**Comparing crystals of four elements by minimum direct gap and effective electron mass**

In this example, GPAW and PBEsol were used to calculate the minimum direct gap and effective electron mass for 15 crystals of four elements, and the results are collected in the table below. The mean atomic mass in the table is not a calculated result. It follows directly from the chemical formula.

```
crystal             minimum direct gap (eV)  electron mass (mₑ)  mean atomic mass (u)
ZrSiGeO6 (P2)                          4.70                 0.8                 31.99
BaCaZr2O6 (Amm2)                       3.65                 0.7                 45.59
Cs2LiInCl6 (R-3m)                      3.36                 0.7                 60.03
NaAgH2O2 (Pma2)                        1.37                 0.7                 27.48
KNaI2O8 (R-3m)                         2.07                 0.6                 36.99
Rb2CuAsCl6 (P-3m1)                     1.44                 0.6                 52.21
RbLaTa2O7 (P4/mmm)                     2.30                 0.5                 63.48
Sc2ZnSnO6 (P-6m2)                      0.55                 0.5                 37.00
NaPdPSe4 (I4/mcm)                      1.16                 0.4                 68.04
Pb4Te2SeS (Cm)                         0.89                 0.4                149.38
Pt2GeCO2 (Pc)                          0.65                 0.4                 84.47
ZrSi2Ge3N8 (C2)                        1.76                 0.3                 34.10
Mg3Pb3Se2S4 (Cm)                       1.15                 0.3                 81.72
K2TaSbO6 (P4/mmm)                      1.41                 0.2                 47.69
ZnCd3Te2Se2 (Pm)                       0.38                 0.1                101.97
```

As a general pattern, the effective electron mass tends to be larger where the minimum direct gap is larger. Some crystals may not follow it. Looking closely, K2TaSbO6 and Sc2ZnSnO6 do not fit the pattern. The minimum direct gap is 1.41 eV for K2TaSbO6 and 0.55 eV for Sc2ZnSnO6, while the effective electron mass is 0.2 mₑ for K2TaSbO6 and 0.5 mₑ for Sc2ZnSnO6, so the effective electron mass of K2TaSbO6 is smaller.

Here is another way to group the data. Taking only the 3 crystals that contain zirconium, the mean minimum direct gap is 3.37 eV. All the others give 1.39 eV. Looking down the column, ZrSiGeO6 has the largest minimum direct gap in the table (4.70 eV), while ZnCd3Te2Se2 has the smallest (0.38 eV).